A table of formation energy and volume per atom for crystals of space group Pm that contain phosphorus

The values in the table are the formation energy and volume per atom of 10 crystals of space group Pm that contain phosphorus, each calculated with PET-OMAD-S in UPET 0.3.1.

```
crystal       formation energy (eV/atom)  volume per atom (Å³)
Sc2AlBP4                           -0.56                18.930
Al5GaP6                            -0.54                20.407
Ga7BP8                             -0.35                18.793
AlGa4In3P8                         -0.32                22.082
Ga3InAs2P2                         -0.29                22.651
Al4In6As2P7N                       -0.25                22.662
AlIn5As3P3                         -0.24                25.862
Ga3InSbAs2P                        -0.20                24.750
AlIn5B2P8                          -0.07                20.765
In4As2PN                           -0.05                23.875
```

The volume per atom ranged from 18.793 Å³ for Ga7BP8 to 25.862 Å³ for AlIn5As3P3. Crystals with a larger volume per atom mostly had a higher formation energy as well. One exception was Al4In6As2P7N compared with AlIn5B2P8. Its volume per atom was larger, at 22.662 Å³ versus 20.765 Å³, but its formation energy, at -0.25 eV/atom, was lower than the -0.07 eV/atom of AlIn5B2P8. A similar departure appeared when AlIn5As3P3 was set beside In4As2PN. Although the volume per atom of AlIn5As3P3 was larger, at 25.862 Å³ to 23.875 Å³, its formation energy was lower, at -0.24 eV/atom against -0.05 eV/atom. Although the volume per atom of Sc2AlBP4 (18.930 Å³) was close to that of Ga7BP8 (18.793 Å³), their formation energies differed markedly, at -0.56 eV/atom and -0.35 eV/atom. The 7 crystals that contain indium had a mean volume per atom of 23.235 Å³, the rest one of 19.377 Å³.